We calculated the distance to the site's neighbours and change in volume per atom of 9 point defects in crystals that contain germanium with PET-OMat-S, using UPET 0.3.1, and collect the results here.

| crystal | crystal structure | defect | mean distance to neighbours (Å) | change in volume (%) |
|---|---|---|---|---|
| SiGe6Sn | P3m1 | B-doped, cell of 32 atoms | 2.21 | −2.820 |
| Si13Ge | Cm | 7.69% P | 2.34 | −1.338 |
| Si2GeC | Pmc2_1 | 12.5% P | 2.32 | −0.526 |
| Ge7C | P-3m1 | 25% B | 2.24 | 0.415 |
| Ti4Si3Ge | P2/m | 6.25% Ta | 2.83 | 0.597 |
| GePb2C | R3m | 25% N | 2.44 | 1.044 |
| Si3Ge2Sn | P3m1 | 25% As | 2.49 | 1.138 |
| Si2Ge3Pb | Cm | 25% Al | 2.50 | 1.154 |
| GeO2 | P4_12_12 | Br-doped, cell of 24 atoms | 2.49 | 10.960 |

Of all the crystals listed, Br-doped GeO2 has the largest change in volume per atom (10.960 %) and B-doped SiGe6Sn the smallest (−2.820 %). On the whole, a larger distance to the site's neighbours goes with a larger change in volume per atom, but not in every case. The trend does not hold for Ti4Si3Ge with 6.25% Ta and Br-doped GeO2. With 2.83 Å against 2.49 Å, Ti4Si3Ge with 6.25% Ta has the larger distance to the site's neighbours, and still its change in volume per atom, at 0.597 %, is smaller than that of Br-doped GeO2, at 10.960 %.